Each of the 11 point defects in crystals that contain carbon in the table was calculated with PET-OMat-S in UPET, and the rows give the resulting change in volume per atom and distance to the site's neighbours.

| crystal | crystal structure | defect | change in volume (%) | mean distance to neighbours (Å) |
|---|---|---|---|---|
| TaNbC | P3m1 | 25% V | -2.593 | 2.10 |
| SiC | wurtzite | 12.5% N | -1.620 | 1.91 |
| TiTaNb2C2 | P3m1 | 25% W | -0.372 | 2.14 |
| Hf3Ta2C5 | Immm | 10% B | 0.921 | 2.30 |
| Ti5Al2C3 | R-3m | 16.7% In | 1.246 | 3.02 |
| FeSe3C | R-3c | Al-doped, cell of 30 atoms | 1.891 | 2.42 |
| VSiC2 | P3m1 | 12.5% Bi | 3.752 | 2.38 |
| Ti2CN | R-3m | S-doped, cell of 28 atoms | 3.917 | 2.34 |
| Cr3C2 | Pnma | 12.5% P | 4.702 | 2.28 |
| NbC | rock salt | 12.5% Si | 6.250 | 2.45 |
| Nb4Al2CN | P-3m1 | 25% Sb | 10.991 | 2.85 |

Of all crystals in the table, Ti5Al2C3 with 16.7% In has the largest distance to the site's neighbours, at 3.02 Å, and SiC with 12.5% N the smallest, at 1.91 Å. Crystals with a larger change in volume per atom tend to have a larger distance to the site's neighbours as well. Compare Cr3C2 with 12.5% P with Ti5Al2C3 with 16.7% In: although Cr3C2 with 12.5% P has the larger change in volume per atom, 4.702 % as opposed to 1.246 %, its distance to the site's neighbours (2.28 Å) is smaller than that of Ti5Al2C3 with 16.7% In (3.02 Å). Averaged over the 3 crystals that contain tantalum, the distance to the site's neighbours is 2.18 Å, and over the remaining ones it is 2.46 Å.